## Data set of tantalum-doped crystals with change in volume per atom and distance to the site's neighbours

This table lists 6 tantalum-doped crystals with their change in volume per atom and distance to the site's neighbours. All values were calculated with HSE12s in the unnamed plane-wave code.

```
crystal,crystal structure,defect,change in volume (%),mean distance to neighbours (Å)
Au5Sn,R32,"Ta-doped, cell of 24 atoms",0.0,2.926
TiAg,P4/nmm,"Ta-doped, cell of 32 atoms",0.1,2.890
TiIr3,Cu3Au type,"Ta-doped, cell of 32 atoms",0.5,2.719
InCuSe2,I-42d,"Ta-doped, cell of 32 atoms",-0.5,2.537
VB2,P6/mmm,"Ta-doped, cell of 24 atoms",2.9,2.327
BaNb4O6,P4/mmm,"Ta-doped, cell of 33 atoms",0.0,2.058
```

The largest distance to the site's neighbours in the table belongs to Ta-doped Au5Sn, at 2.926 Å, and the smallest to Ta-doped BaNb4O6, at 2.058 Å. As far as this table goes, distance to the site's neighbours does not follow change in volume per atom in any clear way.